This section treats 11 point defects in crystals that contain tungsten. The table gives their density of states near the Fermi level and defect formation energy, each computed with PBEsol in GPAW 26.7.0.

<table>
<tr><th>crystal</th><th>crystal structure</th><th>defect</th><th>DOS within 0.4 eV of the Fermi level (states/eV per atom)</th><th>defect formation energy (eV)</th></tr>
<tr><td>TaWMo2P4</td><td>Amm2</td><td>P vacancy (next to 3 Mo, 2 Ta and 1 W), cell of 23 atoms</td><td>0.54</td><td>3.478</td></tr>
<tr><td>NbWSe2S2</td><td>–</td><td>W vacancy, sheet, cell of 35 atoms</td><td>0.52</td><td>5.128</td></tr>
<tr><td>Nb2W3</td><td>I4/mmm</td><td>W-on-Nb antisite, cell of 25 atoms</td><td>0.51</td><td>−0.175</td></tr>
<tr><td>WP</td><td>WC type</td><td>P-on-W antisite, cell of 36 atoms</td><td>0.41</td><td>2.208</td></tr>
<tr><td>NbWS4</td><td>–</td><td>S vacancy (next to 1 Nb and 2 W), sheet, cell of 35 atoms</td><td>0.38</td><td>2.957</td></tr>
<tr><td>W2Mo2Si7Ge</td><td>Pm</td><td>Si vacancy (site 7 of 7), cell of 23 atoms</td><td>0.38</td><td>3.135</td></tr>
<tr><td>WB</td><td>Cmcm</td><td>B vacancy, cell of 27 atoms</td><td>0.38</td><td>−0.357</td></tr>
<tr><td>W3MoSi6Ge2</td><td>Pm</td><td>Si vacancy (next to 1 Mo, 5 Si and 4 W), cell of 23 atoms</td><td>0.37</td><td>3.024</td></tr>
<tr><td>Ti2WSi6</td><td>C222</td><td>W vacancy, cell of 35 atoms</td><td>0.34</td><td>3.601</td></tr>
<tr><td>CrWB8</td><td>C2/m</td><td>B vacancy (site 2 of 4), cell of 29 atoms</td><td>0.25</td><td>2.932</td></tr>
<tr><td>W3Si5Ge</td><td>Fmm2</td><td>W vacancy (next to 1 Ge and 9 Si), cell of 26 atoms</td><td>0.18</td><td>3.187</td></tr>
</table>

The defect formation energy spans a range from −0.357 eV for the B vacancy in WB to 5.128 eV for the W vacancy in NbWSe2S2. Knowing the density of states near the Fermi level of a crystal in this table tells little about its defect formation energy. Each defect is neutral, and its energy counts atoms as exchanged with the pure elements.